## Computed band gaps for a set of crystals of space group P2_1/m that contain nitrogen

For 7 crystals of space group P2_1/m that contain nitrogen, the band gaps were calculated with PBE, using CP2K. The table collects the results. The crystal structures had been relaxed with PBEsol before these calculations. Unlike the other columns, the mean atomic mass comes from the chemical formula, not from the calculations.

| crystal | mean atomic mass (u) | band gap (eV) |
|---|---|---|
| ZrHfCN | 73.9 | 0.00 |
| Si2PbN4 | 45.6 | 1.12 |
| Hf3TiN4 | 79.9 | 0.00 |
| BaCSNCl | 46.2 | 3.98 |
| ZrNbMoN3 | 53.7 | 0.00 |
| HfSi2N4 | 41.5 | 2.24 |
| ZrSi2N4 | 29.1 | 1.88 |

With almost equal mean atomic masses (45.6 u and 46.2 u), Si2PbN4 and BaCSNCl still differ clearly in band gap, at 1.12 eV and 3.98 eV. There is a tendency for the band gap to be smaller in crystals whose mean atomic mass is higher. The tendency does not hold for BaCSNCl and ZrSi2N4. The mean atomic mass of BaCSNCl is higher (46.2 u against 29.1 u), but its band gap is larger (3.98 eV against 1.88 eV).

These results say nothing about whether each crystal can be made, and some of the crystals exist only on paper.